The table lists the Young's modulus, formation energy, longitudinal speed of sound and elastic constant C12 of 9 crystals of space group P-62m. We calculate all values with MACE-MPA-0 in MACE 0.3.16.

| crystal | Young's modulus (GPa) | formation energy (eV/atom) | longitudinal speed of sound (km/s) | C12 (GPa) |
|---|---|---|---|---|
| Fe6Ge2C | 180.89 | -0.0043 | 5.56 | 132.82 |
| CoMoGe | 191.23 | -0.1426 | 5.72 | 170.08 |
| NiPdGe | 80.04 | -0.3341 | 4.41 | 178.69 |
| Ni6SiGe2 | 172.59 | -0.3995 | 5.65 | 146.37 |
| Pt6SiGe2 | 92.94 | -0.4525 | 3.90 | 211.46 |
| TiNbGe | 246.28 | -0.5937 | 6.56 | 120.95 |
| Pd6SiGe2 | 136.86 | -0.6136 | 4.78 | 130.17 |
| Zr3Al3Cu2Pt | 141.35 | -0.6474 | 5.09 | 69.43 |
| TiPdSi | 178.72 | -0.8015 | 5.98 | 87.92 |

The longitudinal speed of sound and the Young's modulus mostly rise together: a higher longitudinal speed of sound usually comes with a higher Young's modulus. Compared with Pt6SiGe2, NiPdGe goes against the trend. It has a higher longitudinal speed of sound, 4.41 km/s instead of 3.90 km/s, and still its Young's modulus of 80.04 GPa is lower than the 92.94 GPa of Pt6SiGe2.